Calculations with r2SCAN+D3(BJ) in VASP supplied the energy above the bulk, band gap and mean nearest-neighbour distance of the 9 sheets that contain antimony shown in the table.

\begin{tabular}{lrrrr}
\hline
crystal & form & energy above the bulk (J/m²) & band gap (eV) & mean nearest-neighbour distance (Å) \\
\hline
YSbI6 & 2 layers & 0.18 & 2.915 & 3.03 \\
SbAsI6 & 2 layers & 0.20 & 2.255 & 2.86 \\
In2SbI & 2 layers & 0.22 & 0.468 & 2.92 \\
BiSbSe3 & single layer & 0.32 & 0.941 & 2.85 \\
InSbTe2Se & single layer & 0.33 & 0.743 & 2.92 \\
GaSb3Te2SeS3 & 2 layers & 0.34 & 0.227 & 2.62 \\
VSbS4 & 3 layers & 0.34 & 0.000 & 2.39 \\
Sb2S2O & 2 layers & 0.43 & 1.867 & 2.28 \\
SbAsO4 & single layer & 0.46 & 4.278 & 1.75 \\
\hline
\end{tabular}

The mean nearest-neighbour distance ranges from 1.75 Å for SbAsO4 to 3.03 Å for YSbI6. In most pairs of crystals, the one whose energy above the bulk is higher has the smaller mean nearest-neighbour distance. Take InSbTe2Se and SbAsI6. The energy above the bulk of InSbTe2Se is higher, 0.33 J/m² against 0.20 J/m², but its mean nearest-neighbour distance, 2.92 Å, is larger than that of SbAsI6, 2.86 Å.